# Calculated outward shift of the neighbours, maximum shift of a host atom and defect formation energy: point defects in crystals that contain phosphorus

Here 10 point defects in crystals that contain phosphorus are listed with outward shift of the neighbours, maximum shift of a host atom and defect formation energy. These values were calculated in UPET with PET-OMat-S.

| crystal | crystal structure | defect | mean outward shift of neighbours (Å) | max. shift of a host atom (Å) | defect formation energy (eV) |
|---|---|---|---|---|---|
| Al3In2P5 | Imm2 | In-on-Al antisite (site 1 of 2), cell of 30 atoms | 0.1 | 0.16 | 0.842 |
| AlInSbP | Pmm2 | In-on-Sb antisite, cell of 32 atoms | 0.0 | 0.41 | 1.292 |
| Hf2Nb2PC2N | I4/mmm | N-on-P antisite, cell of 32 atoms | -0.2 | 0.20 | -2.117 |
| CuP2 | P2_1/c | Cu vacancy, cell of 23 atoms | 0.0 | 0.21 | 0.120 |
| Ga4In2Sb5P | Pm | Sb-on-In antisite (next to 1 P and 3 Sb), cell of 24 atoms | 0.1 | 0.45 | 1.154 |
| K4HgP2 | R-3m | P vacancy, cell of 27 atoms | -0.3 | 0.34 | 1.486 |
| In2PN | P-4m2 | P vacancy, cell of 31 atoms | -0.2 | 0.40 | 0.706 |
| Cu3PS4 | Pmn2_1 | Cu-on-P antisite, cell of 32 atoms | 0.1 | 0.14 | 1.150 |
| In6AsP5 | C222 | In vacancy (next to 4 P), cell of 23 atoms | -0.1 | 0.07 | 4.014 |
| KLi2PS4 | I-42m | Li-on-P antisite, cell of 32 atoms | -0.1 | 0.93 | 2.510 |

The defect formation energy does not follow the maximum shift of a host atom in any clear way here. The maximum shift of a host atom is largest for the Li-on-P antisite in KLi2PS4 (0.93 Å). It is smallest for the In vacancy in In6AsP5 (0.07 Å). The defects are neutral. Their energies refer to atoms exchanged with the pure elements.